## Computed mean nearest-neighbour distance, bulk modulus and density in crystals of space group P4/mmm

Each of the 12 crystals of space group P4/mmm below was calculated with PBE in GPAW 26.7.0, and the table gives the resulting mean nearest-neighbour distance, bulk modulus and density.

| crystal | mean nearest-neighbour distance (Å) | bulk modulus (GPa) | density (g/cm³) |
|---|---|---|---|
| GeSiC2 | 2.12 | 199 | 5.436 |
| KNaTa2O6 | 2.16 | 191 | 6.718 |
| ZrAlC2 | 2.23 | 189 | 5.026 |
| HfNbC2 | 2.28 | 271 | 10.318 |
| Na2ClF | 2.64 | 30 | 2.228 |
| CuRh | 2.66 | 184 | 10.377 |
| GeAs | 2.70 | 74 | 6.090 |
| Na2BrF | 2.76 | 25 | 2.798 |
| Mg4SiGe | 2.76 | 52 | 2.521 |
| TaCu | 2.77 | 176 | 13.367 |
| Mg2CdPI2Cl | 2.84 | 42 | 4.233 |
| YPbPS | 2.90 | 70 | 6.063 |

Sorting by bulk modulus roughly sorts by mean nearest-neighbour distance as well, but in the opposite direction. One case against the tendency: TaCu has a bulk modulus of 176 GPa and Na2ClF one of 30 GPa, but the mean nearest-neighbour distance of TaCu (2.77 Å) is larger than that of Na2ClF (2.64 Å). The mean nearest-neighbour distance is largest for YPbPS (2.90 Å) and smallest for GeSiC2 (2.12 Å). Measured volumes are usually a little smaller than those from PBE, so the calculated densities are a little low. Whether every crystal listed here can actually be made is not something these calculations tell us. Some are known only on paper.